We run CP2K with PBE on 10 films with (11-20) faces that contain sulfur and report their calculated surface energy, ionisation energy and minimum direct gap in the table.

| crystal | crystal structure | film | surface energy (J/m²) | ionisation energy (eV) | minimum direct gap (eV) |
|---|---|---|---|---|---|
| ZnS(11-20) | P6_3mc | 5.8 Å | 0.43 | 6.208 | 2.639 |
| ZnCdSeS(11-20) | R3m | 4.1 Å | 0.18 | 6.032 | 2.301 |
| Ca3Se2S(11-20) | P-6m2 | 10.2 Å | 0.76 | 4.489 | 2.257 |
| BaHfS3(11-20) | P3m1 | 8.9 Å | 0.00 | 4.241 | 1.982 |
| ZnHgS2(11-20) | P3m1 | 5.9 Å | 0.22 | 5.923 | 1.831 |
| TlBiS2(11-20) | R-3m | 8.3 Å | 0.27 | 4.818 | 1.643 |
| CdHgS2(11-20) | R3m | 6.3 Å | 0.29 | 5.745 | 1.311 |
| ZnAlInS4(11-20) | R3m | 9.9 Å | 0.36 | 5.641 | 1.260 |
| SnPbSeS(11-20) | R3m | 6.4 Å | 0.39 | 4.453 | 0.913 |
| LiNbS3(11-20) | R3c | 12.6 Å | 0.27 | 6.189 | 0.906 |

The ionisation energy ranges from 4.241 eV for BaHfS3(11-20) to 6.208 eV for ZnS(11-20). Sorting by the minimum direct gap leaves the ionisation energy without any clear pattern.

The minimum direct gap barely separates SnPbSeS(11-20) (0.913 eV) from LiNbS3(11-20) (0.906 eV), yet their ionisation energy differs clearly, at 4.453 eV and 6.189 eV. Splitting the table, we find a mean ionisation energy of 5.951 eV for the 4 crystals that contain zinc and of 4.989 eV for all others.